**The defect formation energy and gap between filled and empty levels of point defects in crystals that contain tellurium**

For 7 point defects in crystals that contain tellurium we tabulate the defect formation energy and gap between filled and empty levels. These are computed results, obtained with PBE+D3(BJ) using CP2K.

```json
[
  {"crystal": "Ga4TeSe3", "crystal structure": "P3m1", "defect": "Ga vacancy (site 1 of 4), cell of 31 atoms", "defect formation energy (eV)": 2.642, "gap between filled and empty levels (eV)": 0.00},
  {"crystal": "BiSb3Te4S2", "crystal structure": "R3m", "defect": "Sb vacancy (site 2 of 3), cell of 29 atoms", "defect formation energy (eV)": 2.108, "gap between filled and empty levels (eV)": 0.00},
  {"crystal": "SnBi2Sb2Te7", "crystal structure": "P-3m1", "defect": "Bi vacancy, cell of 35 atoms", "defect formation energy (eV)": 2.027, "gap between filled and empty levels (eV)": 0.00},
  {"crystal": "LiSbTe2", "crystal structure": "R-3m", "defect": "Li vacancy, −1% biaxial strain in the (0001) plane, cell of 27 atoms", "defect formation energy (eV)": 1.833, "gap between filled and empty levels (eV)": 0.00},
  {"crystal": "Sb4Te3Se3", "crystal structure": "C2/m", "defect": "Te vacancy (6-fold site), cell of 29 atoms", "defect formation energy (eV)": 1.565, "gap between filled and empty levels (eV)": 0.00},
  {"crystal": "Bi4Sb2Te5Se", "crystal structure": "P3m1", "defect": "Sb-on-Bi antisite (site 3 of 4), cell of 36 atoms", "defect formation energy (eV)": 0.329, "gap between filled and empty levels (eV)": 0.04},
  {"crystal": "Sb2TeSe2", "crystal structure": "R-3m", "defect": "Te-on-Se antisite, cell of 35 atoms", "defect formation energy (eV)": 0.227, "gap between filled and empty levels (eV)": 0.05}
]
```

For the defect formation energy, the extremes are the Ga vacancy in Ga4TeSe3 (2.642 eV) and the Te-on-Se antisite in Sb2TeSe2 (0.227 eV), the former being the highest and the latter the lowest. There is a tendency, rather than a strict rule, for a larger gap between filled and empty levels to accompany a lower defect formation energy. Of the crystals in the table, 4 contain selenium. Their defect formation energy averages 1.191 eV, against 1.989 eV for the others. The energies below are for neutral defects, where atoms are exchanged with the pure elements.